**Crystals that contain cadmium: Poisson's ratio and Young's modulus**

For 8 crystals that contain cadmium, we calculate the Poisson's ratio and Young's modulus with PET-OMat-S, running the calculations in UPET 0.3.1, and collect the results in the table below.

```
crystal,structure,Poisson's ratio,Young's modulus (GPa)
MgCd3HgSe5,Cm,0.34,40.98
CsRbCd2Br6,Fm-3m,0.31,28.54
ZnCdHgS3,P3m1,0.34,54.35
Cd6Mo,Fm-3m,0.27,100.28
CdAgAsS3,Cc,0.28,35.12
Cd6TeSe5,P3m1,0.34,40.01
Cs4CdPb3Br12,Im-3m,0.33,20.95
CdSnN2,P-4m2,0.31,133.64
```

Knowing the Young's modulus of a crystal here tells us little about its Poisson's ratio. Such calculations cannot tell whether all of these crystals can be made. A few of them exist only on paper.